For this part of the work we calculated the distance to the site's neighbours and change in volume per atom of 9 silicon-doped crystals that contain oxygen, using r2SCAN+D3(BJ) as implemented in the unnamed plane-wave code, and the results are collected in the table below.

| crystal | crystal structure | defect | mean distance to neighbours (Å) | change in volume (%) |
|---|---|---|---|---|
| Ca3SnO | Pm-3m | Si-doped, cell of 40 atoms | 3.342 | -0.92 |
| La3SbO3 | C2/m | Si-doped, cell of 28 atoms | 3.775 | -0.49 |
| Bi2S2O | Cmme | Si-doped, cell of 30 atoms | 2.830 | 0.20 |
| AlInO3 | P6_3/mmc | Si-doped, cell of 30 atoms | 1.760 | 0.72 |
| AsPO4 | Pnma | Si-doped, cell of 48 atoms | 1.625 | 1.22 |
| Bi2O3 | P31c | Si-doped, cell of 40 atoms | 1.577 | 1.66 |
| Ta2O5 | Cmmm | Si-doped, cell of 28 atoms | 1.708 | 2.73 |
| AgNO2 | Imm2 | Si-doped, cell of 32 atoms | 1.596 | 2.89 |
| SrTiO3 | I4/mcm | Si-doped, cell of 40 atoms | 2.336 | 5.14 |

Among these crystals, Si-doped SrTiO3 has the largest change in volume per atom, at 5.14 %, while Si-doped Ca3SnO has the smallest, at -0.92 %. In most cases, the crystals whose distance to the site's neighbours is larger are those whose change in volume per atom is smaller. Against this trend, Si-doped SrTiO3 combines a larger distance to the site's neighbours than Si-doped AsPO4 (2.336 Å versus 1.625 Å) with a change in volume per atom that is larger (5.14 % versus 1.22 %).